Crystals of space group Pm-3m: band gap, effective hole mass and effective electron mass

The table covers 14 crystals of space group Pm-3m. Its columns give the band gap, effective hole mass and effective electron mass, computed with PBE in FLEUR MaX-R8.1. Structural relaxation was done first, with PBEsol, not with the method used for the values here. One column is different: the mean atomic mass is taken from the formula, not from the calculations.

```
crystal   band gap (eV)  mean atomic mass (u)  hole mass (mₑ)  electron mass (mₑ)
Cd3PbF8             2.8                  58.0            2.20               1.969
Ba4S3O              1.5                  82.7            1.26               0.448
Ba4Se3O             1.4                 100.3            1.25               0.421
Na3LiH4             3.6                  10.0            1.02               0.642
Ca4S3O              2.2                  34.1            0.75               0.426
Ca4SO3              2.8                  30.0            0.73               0.503
K3TeF               2.6                  52.8            0.68               0.276
LiAg3Br4            0.8                  81.3            0.57               0.207
Mg3BiH3             1.1                  40.7            0.56               0.202
Sr3CaS4             2.4                  53.9            0.51               0.414
Sr4SeS3             2.4                  65.7            0.49               0.402
Sr3PCl3             1.6                  57.2            0.42               0.429
Ba3SrTe4            1.6                 126.3            0.37               0.360
Ca3SbN              0.4                  51.2            0.15               0.148
```

Of all the crystals here, Cd3PbF8 has the largest effective hole mass: 2.20 mₑ. At the other end sits Ca3SbN, with 0.15 mₑ. Here effective electron mass and effective hole mass mostly rise together. A larger effective electron mass usually comes with a larger effective hole mass. Compare Sr3PCl3 and K3TeF. Sr3PCl3 has the larger effective electron mass, 0.429 mₑ against 0.276 mₑ. But its effective hole mass, 0.42 mₑ, is smaller than the 0.68 mₑ of K3TeF. With 0.421 mₑ and 0.429 mₑ, Ba4Se3O and Sr3PCl3 are nearly level in effective electron mass. In effective hole mass they differ clearly: 1.25 mₑ against 0.42 mₑ.